## Results for crystals that contain oxygen: Debye temperature, Poisson's ratio, volume per atom and elastic constant C33

The following table holds calculated values of the Debye temperature, Poisson's ratio, volume per atom and elastic constant C33 for 10 crystals that contain oxygen. The calculations were done with MACE-MPA-0 in MACE.

```
crystal     structure  elastic Debye temperature (K)  Poisson's ratio  volume per atom (Å³)  C33 (GPa)
Ti2AlCuO6          R3                         620.59            0.325                10.120      280.5
SiSn3O8           R-3                         620.78            0.291                10.363      440.3
ZrHf2NbO8         R3m                         504.58            0.337                10.938      319.8
ScFeO3            R32                         588.26            0.325                11.396      238.7
VPbB2O6           R-3                         398.93            0.321                11.596       89.1
Li2BiSbO6        P4/m                         450.10            0.298                12.453      311.2
AgGeBO4           I-4                         390.33            0.353                12.462      129.1
Mg3Zn4CdO8       P3m1                         398.66            0.356                12.798      165.6
NiPO4          P3_121                         327.75            0.227                14.304       38.6
TiO2           P3_221                         327.39            0.300                19.718       58.4
```

The Debye temperature and the volume per atom broadly run in opposite directions: the crystals with a higher Debye temperature mostly have a smaller volume per atom. An exception is seen with SiSn3O8 and Ti2AlCuO6: SiSn3O8 has the higher Debye temperature (620.78 K against 620.59 K), yet its volume per atom (10.363 Å³) is larger than that of Ti2AlCuO6 (10.120 Å³). The Debye temperature is almost equal for NiPO4 (327.75 K) and TiO2 (327.39 K), whereas the volume per atom differs clearly, at 14.304 Å³ against 19.718 Å³.